## Carbon interstitials: defect formation energy and maximum shift of a host atom

The table lists defect formation energy and maximum shift of a host atom for 20 carbon interstitials, all calculated with SevenNet-l3i5 in SevenNet.

| crystal | crystal structure | defect | defect formation energy (eV) | max. shift of a host atom (Å) |
|---|---|---|---|---|
| SiC | P6_3mc | C interstitial, cell of 73 atoms | 4.5 | 0.601 |
| TaC | NiAs type | C interstitial, cell of 37 atoms | 4.3 | 0.134 |
| Au3Pd | Cu3Au type | C interstitial, cell of 33 atoms | 3.3 | 0.161 |
| ZrHf3N4 | I4/mmm | C interstitial, cell of 33 atoms | 3.3 | 1.463 |
| ScTaC2 | R-3m | C interstitial, cell of 29 atoms | 3.3 | 0.411 |
| HfN | rock salt | C interstitial, cell of 33 atoms | 3.1 | 1.433 |
| BaB6 | R-3m | C interstitial, +3% biaxial strain in the (111) plane, cell of 29 atoms | 2.8 | 0.454 |
| MoGe2 | I4/mmm | C interstitial, cell of 28 atoms | 2.8 | 0.324 |
| Ti2CS | P6_3/mmc | C interstitial, cell of 33 atoms | 2.7 | 0.631 |
| Pt | I4/mmm | C interstitial, −1% biaxial strain in the (001) plane, cell of 28 atoms | 2.7 | 0.143 |
| HfMoN2 | P-6m2 | C interstitial, cell of 37 atoms | 2.6 | 0.726 |
| Si4GeSnC4 | Cm | C interstitial, cell of 31 atoms | 2.3 | 0.505 |
| CaSi2 | R-3m | C interstitial, −1.2% biaxial strain in the (0001) plane, cell of 49 atoms | 2.2 | 0.091 |
| BaEuSi4 | P-3m1 | C interstitial, cell of 25 atoms | 1.5 | 0.675 |
| VSiC2 | P3m1 | C interstitial, cell of 33 atoms | 1.3 | 0.469 |
| Nb2AlC | P6_3/mmc | C interstitial, cell of 33 atoms | 1.1 | 0.118 |
| Si3Ge2C | P3m1 | C interstitial, cell of 25 atoms | 0.8 | 0.619 |
| ZrMoN2 | P-6m2 | C interstitial, cell of 33 atoms | 0.3 | 1.136 |
| Zr2W2C3 | R3m | C interstitial, cell of 29 atoms | -0.3 | 0.230 |
| Ge3C | P2/m | C interstitial, cell of 33 atoms | -0.6 | 1.541 |

The maximum shift of a host atom does not follow the defect formation energy in any clear way across these crystals. On average, the maximum shift of a host atom is 1.190 Å for the 4 crystals that contain nitrogen and 0.444 Å for the others. The defects are neutral, and their energies are for atoms exchanged with the pure elements.